**Crystals that contain lithium: elastic constant C13, density and shear modulus**

We calculate the elastic constant C13, density and shear modulus of 11 crystals that contain lithium with PET-OMat-S, using UPET, and collect the results below.

| crystal | structure | C13 (GPa) | density (g/cm³) | shear modulus (GPa) |
|---|---|---|---|---|
| LiScC2 | P4/nmm | 24.7 | 2.92 | 72.83 |
| Li2IrMoO6 | R-3 | 114.7 | 6.43 | 90.01 |
| LiTaO3 | R3c | 81.0 | 7.24 | 85.34 |
| LiFe3Co3Ge4 | R3m | 68.0 | 7.69 | 69.47 |
| Li4NCl | R-3m | 14.3 | 1.68 | 29.90 |
| Li2BiSbO6 | P4/m | 31.5 | 5.86 | 57.82 |
| Li2VSbO6 | P4/m | 61.9 | 4.39 | 98.73 |
| LiZrTa | P6_3/mmc | 48.2 | 8.56 | 37.33 |
| Li4GaNi5 | P4/m | 78.9 | 5.81 | 36.07 |
| CsLiBr2 | P4/nmm | 4.4 | 3.59 | 5.20 |
| Li2MgGe2Pb | R3m | 21.7 | 4.82 | 20.44 |

At 8.56 g/cm³, the density of LiZrTa is the highest in the set. Li4NCl has the lowest, 1.68 g/cm³. A higher elastic constant C13 usually goes with a higher density in this set. Compare Li2IrMoO6 and LiZrTa. The elastic constant C13 of Li2IrMoO6 is higher, 114.7 GPa against 48.2 GPa, yet its density of 6.43 g/cm³ is lower than the 8.56 g/cm³ of LiZrTa. The tendency also fails for Li2VSbO6 relative to Li2BiSbO6. The elastic constant C13 of Li2VSbO6 is higher, at 61.9 GPa against 31.5 GPa, but its density is lower, at 4.39 g/cm³ against 5.86 g/cm³.